## Outward shift of the neighbours and maximum shift of a host atom for a set of point defects in crystals that contain oxygen

The values of outward shift of the neighbours and maximum shift of a host atom in this table are calculated, not measured. They come from PET-OMat-S runs in UPET 0.3.1 for 11 point defects in crystals that contain oxygen.

| crystal | crystal structure | defect | mean outward shift of neighbours (Å) | max. shift of a host atom (Å) |
|---|---|---|---|---|
| MgZn2CdO4 | Cm | Zn vacancy (site 1 of 2), cell of 31 atoms | 0.20 | 0.309 |
| Zn2GeO4 | I-42d | Ge vacancy, cell of 27 atoms | 0.18 | 0.302 |
| Li2VAlO4 | P2/m | V vacancy, cell of 31 atoms | 0.14 | 0.223 |
| ZnCdO2 | P3m1 | Cd vacancy (site 3 of 3), cell of 35 atoms | 0.14 | 0.318 |
| Sr2Fe2Se2OF2 | I4/mmm | Fe vacancy, cell of 35 atoms | 0.13 | 0.265 |
| Al2CuO4 | Imma | Cu-on-Al antisite (6-fold site), cell of 28 atoms | 0.12 | 0.208 |
| HfTi3O8 | Cmmm | Hf-on-Ti antisite (site 1 of 2), cell of 24 atoms | 0.08 | 0.102 |
| Sr2NiMoO6 | I4/m | Sr vacancy, cell of 39 atoms | 0.07 | 0.146 |
| IrRuW2O8 | Cmm2 | Ir-on-W antisite (site 2 of 2), cell of 24 atoms | 0.03 | 0.107 |
| GaInCu2O4 | P-3m1 | Ga-on-Cu antisite, cell of 32 atoms | 0.03 | 0.087 |
| NaLiTa2O6 | R3 | Li-on-Na antisite, cell of 40 atoms | -0.07 | 0.128 |

The outward shift of the neighbours is largest for the Zn vacancy in MgZn2CdO4, with 0.20 Å. It is smallest for the Li-on-Na antisite in NaLiTa2O6, with -0.07 Å. Where the maximum shift of a host atom is larger, the outward shift of the neighbours is mostly larger too. The Li-on-Na antisite in NaLiTa2O6 and the Hf-on-Ti antisite in HfTi3O8 do not fit the tendency. The maximum shift of a host atom is 0.128 Å for the Li-on-Na antisite in NaLiTa2O6 and 0.102 Å for the Hf-on-Ti antisite in HfTi3O8. The outward shift of the neighbours is -0.07 Å for the Li-on-Na antisite in NaLiTa2O6 and 0.08 Å for the Hf-on-Ti antisite in HfTi3O8, so the outward shift of the neighbours of the Li-on-Na antisite in NaLiTa2O6 is smaller.